## Point defects in crystals that contain magnesium: substitution energy and change in volume per atom

Listed: substitution energy and change in volume per atom of 9 point defects in crystals that contain magnesium, computed with PBEsol in the unnamed plane-wave code.

```
crystal      crystal structure                      defect  substitution energy (eV)  change in volume (%)
Mg3Pb4Se4S3                R3m  As-doped, cell of 42 atoms                       1.7                 -0.41
MgZnSn2O6                   R3  Al-doped, cell of 40 atoms                      -2.3                 -0.34
Mg4Ag3Au                 Im-3m  Cd-doped, cell of 32 atoms                       0.4                  0.23
MgCN2                 P6_3/mmc  Au-doped, cell of 72 atoms                       5.9                  1.03
MgHg4Te5                 I-4m2  In-doped, cell of 30 atoms                       0.1                  1.08
Mg3Ni20B6                Fm-3m  Pt-doped, cell of 29 atoms                      -0.2                  2.03
CeMgPd                   P-62m  In-doped, cell of 27 atoms                       1.1                  2.33
Mg3BN3                P6_3/mmc  As-doped, cell of 56 atoms                       3.1                  3.85
MgZn2O3                     Cm  La-doped, cell of 36 atoms                      -0.1                  4.26
```

The highest substitution energy is found for Au-doped MgCN2 (5.9 eV), the lowest for Al-doped MgZnSn2O6 (-2.3 eV). No clear relation between the change in volume per atom and the substitution energy is seen in this table.